**Values of volume per atom, density and minimum direct gap for a set of crystals that contain aluminium**

The table lists volume per atom, density and minimum direct gap for 10 crystals that contain aluminium. I calculated every value with r2SCAN, running VASP 6.6.1.

| crystal | volume per atom (Å³) | density (g/cm³) | minimum direct gap (eV) |
|---|---|---|---|
| LuAlO3 (P3m1) | 11.69 | 7.10 | 3.96 |
| AlHgNO (Pmma) | 15.88 | 6.73 | 2.28 |
| Sc2AlIn3N6 (P2/m) | 11.62 | 6.50 | 1.67 |
| Al3In2N5 (R-3m) | 9.99 | 6.32 | 2.92 |
| AlGa2In3As6 (Cm) | 25.53 | 5.21 | 0.47 |
| MgAl4PbO8 (F-43m) | 10.68 | 5.19 | 3.37 |
| AlIn2As3 (Pm) | 26.44 | 5.04 | 0.76 |
| AlGa2InAs4 (P-42m) | 24.14 | 5.00 | 0.92 |
| Al3InP4 (Pm) | 21.67 | 3.06 | 2.10 |
| Al4SbP3 (P-43m) | 22.51 | 2.97 | 0.87 |

Where the volume per atom is larger, the minimum direct gap tends to be smaller. LuAlO3 doesn't follow this. Its volume per atom is larger than that of Al3In2N5 (11.69 Å³ against 9.99 Å³), yet its minimum direct gap, 3.96 eV, is larger than the 2.92 eV of Al3In2N5. With 11.69 Å³ for LuAlO3 and 11.62 Å³ for Sc2AlIn3N6, the volume per atom is close, but the minimum direct gap comes out at 3.96 eV and 1.67 eV respectively. Looking at volume per atom, AlIn2As3 comes out highest at 26.44 Å³ and Al3In2N5 lowest at 9.99 Å³. A mean volume per atom of 25.37 Å³ holds for the 3 crystals that contain arsenic, compared with 14.86 Å³ for the others.